# Crystals that contain iridium: calculated bulk modulus, mean nearest-neighbour distance and product of resistivity and mean free path

Calculated bulk modulus, mean nearest-neighbour distance and product of resistivity and mean free path are given below for 7 crystals that contain iridium. All values were obtained with r2SCAN using the unnamed plane-wave code.

| crystal | bulk modulus (GPa) | mean nearest-neighbour distance (Å) | resistivity × mean free path (×10⁻¹⁶ Ω m²) |
|---|---|---|---|
| NbIr (P4/mmm) | 274.34 | 2.80 | 5.97 |
| Ag2RhIr (P3m1) | 178.75 | 2.70 | 8.08 |
| PtIrW2 (Pmm2) | 341.08 | 2.74 | 10.41 |
| IrW (Pmma) | 358.62 | 2.72 | 7.39 |
| ZrIr3 (Cu3Au type) | 289.92 | 2.80 | 8.38 |
| NbAl2Ir (P4/mmm) | 192.37 | 2.77 | 11.45 |
| CuAgIrRu (P4mm) | 199.77 | 2.63 | 10.27 |

The bulk modulus is highest for IrW, at 358.62 GPa, and lowest for Ag2RhIr, at 178.75 GPa. The mean nearest-neighbour distance shows no obvious dependence on the bulk modulus across the table.